Point defects in crystals that contain tellurium and their gap between filled and empty levels and defect formation energy

The table lists the gap between filled and empty levels and defect formation energy of 13 point defects in crystals that contain tellurium. All values were calculated with PBEsol in GPAW.

```
crystal       crystal structure                                                              defect  gap between filled and empty levels (eV)  defect formation energy (eV)
PbTe                  rock salt                                        Pb vacancy, cell of 31 atoms                                     0.000                          1.46
PtSnTe2S2                    Cm                   Sn-on-Te antisite (site 1 of 3), cell of 24 atoms                                     0.000                          0.27
TaNbTe8                    P422                                 Ta-on-Nb antisite, cell of 40 atoms                                     0.000                          0.38
Sc2Sb2Te3Se3                  –            Te-on-Sb antisite (6-fold site), sheet, cell of 20 atoms                                     0.000                          0.68
Sb2Te2S                       –                   Sb vacancy (3-fold site), sheet, cell of 34 atoms                                     0.000                          1.40
BiSbTe3                       –  Bi-on-Te antisite (next to 2 Bi and 1 Sb), sheet, cell of 20 atoms                                     0.000                          1.03
ReTeS                     F-43m                                 Te-on-Re antisite, cell of 24 atoms                                     0.000                          3.71
GaInCu2Te4                  I-4                                        In vacancy, cell of 31 atoms                                     0.000                          1.79
YCu3Te3                     R-3                                        Cu vacancy, cell of 27 atoms                                     0.000                         -0.12
Pb5TeSe4                   R-3m                   Se-on-Pb antisite (site 1 of 3), cell of 30 atoms                                     0.120                          1.97
ScBiSb2Te6                    –                   Te vacancy (site 4 of 6), sheet, cell of 19 atoms                                     0.173                          1.92
Cd2TeS                    P-4m2                                  S-on-Te antisite, cell of 32 atoms                                     0.417                         -0.49
ZnCdTeSe                    R3m                                 Cd-on-Zn antisite, cell of 28 atoms                                     0.633                          0.17
```

The gap between filled and empty levels and the defect formation energy show no clear relation in this table. The range of the defect formation energy runs from -0.49 eV for the S-on-Te antisite in Cd2TeS to 3.71 eV for the Te-on-Re antisite in ReTeS. We treat only neutral defects. The energies assume atoms come from or go to the pure elements.